The following table summarizes calculated mean nearest-neighbour distance and band gap for 7 crystals that contain zinc. The calculations employed PBEsol as implemented in Quantum ESPRESSO 7.5.

```
crystal        structure  mean nearest-neighbour distance (Å)  band gap (eV)
ZnSiO3              Ibam                                1.689           3.47
MgZn2Se3            Imm2                                2.458           1.62
Rb2ZnF4           I4/mmm                                2.252           4.36
Y2ZnCu           Heusler                                3.004           0.00
Ti4ZnAu             C2/m                                2.752           0.00
ZnNi           CsCl type                                2.459           0.00
ZnCu2GeTe2Se2         P1                                2.431           0.00
```

Of all entries, Y2ZnCu shows the largest mean nearest-neighbour distance, 3.004 Å, whereas the mean nearest-neighbour distance of ZnSiO3, 1.689 Å, is the smallest. The data indicate an inverse tendency: where the band gap is larger, the mean nearest-neighbour distance is mostly smaller. One departure from the trend concerns MgZn2Se3 and ZnCu2GeTe2Se2: the band gap of MgZn2Se3 is larger (1.62 eV versus 0.00 eV), yet its mean nearest-neighbour distance (2.458 Å) is larger than that of ZnCu2GeTe2Se2 (2.431 Å).

Calculations at the PBEsol level generally yield band gaps that are smaller than the experimental values.